# Crystals that contain vanadium, net spin moments per atom

Calculated values, r2SCAN+rVV10 in VASP: net spin moments per atom for 12 crystals that contain vanadium, one row per crystal. Geometries: relaxed earlier with PBEsol, then kept fixed for these calculations. Unlike the other columns, the mean atomic mass is not computed but read off the formula.

| crystal | structure | net moment per atom (μB) | mean atomic mass (u) |
|---|---|---|---|
| HfVIrWO8 | Pmmm | 0.022 | 61 |
| VSeO | Pmn2_1 | 0.458 | 49 |
| Zr2HfVS8 | Amm2 | 0.083 | 56 |
| TiVO4 | P2_1 | 0.167 | 27 |
| V3MoO8 | P2/m | 0.340 | 31 |
| VPb2BiO6 | P4/mmm | 0.103 | 77 |
| HfVO4 | I-4m2 | 0.167 | 49 |
| HfVO4 | Pmn2_1 | 0.167 | 49 |
| NbVO4 | P-42_1m | 0.333 | 35 |
| TiV2WO8 | Pm | 0.282 | 38 |
| VCo2Sn | Heusler | 0.750 | 72 |
| VPtTe4 | P2/m | 0.297 | 126 |

The net spin moment per atom runs from 0.022 μB for HfVIrWO8 up to 0.750 μB for VCo2Sn. In these crystals the mean atomic mass and the net spin moment per atom look unrelated.